Calculations with r2SCAN in VASP 6.6.1 gave the mean nearest-neighbour distance and formation energy of the 13 crystals of three elements listed here.

```
crystal	mean nearest-neighbour distance (Å)	formation energy (eV/atom)
Ti2Bi2O7 (Fd-3m)	2.0498	-2.425
TiNF (half-Heusler)	2.1214	-2.134
CdSnO3 (R3m)	2.1433	-1.394
Ta4NbN5 (P-6m2)	2.2269	-1.358
HgGeO3 (R32)	1.9858	-1.079
Ta2WN3 (P-6m2)	2.2108	-0.935
NaLiTe2 (P6_3/mmc)	2.9963	-0.822
Hf5Si4N (R-3m)	2.5620	-0.716
LuNiBi (half-Heusler)	2.7545	-0.704
Ta3NbC2 (P2_1/m)	2.1900	-0.699
Ti2Si3Ge (C2)	2.5528	-0.470
Si3GeSn4 (Pmm2)	2.5706	0.134
SiGeSn2 (P3m1)	2.5883	0.210
```

A larger mean nearest-neighbour distance mostly went together with a higher formation energy. Compared with Ti2Si3Ge, NaLiTe2 had a larger mean nearest-neighbour distance, 2.9963 Å against 2.5528 Å, but a lower formation energy, −0.822 eV/atom against −0.470 eV/atom, contrary to the tendency.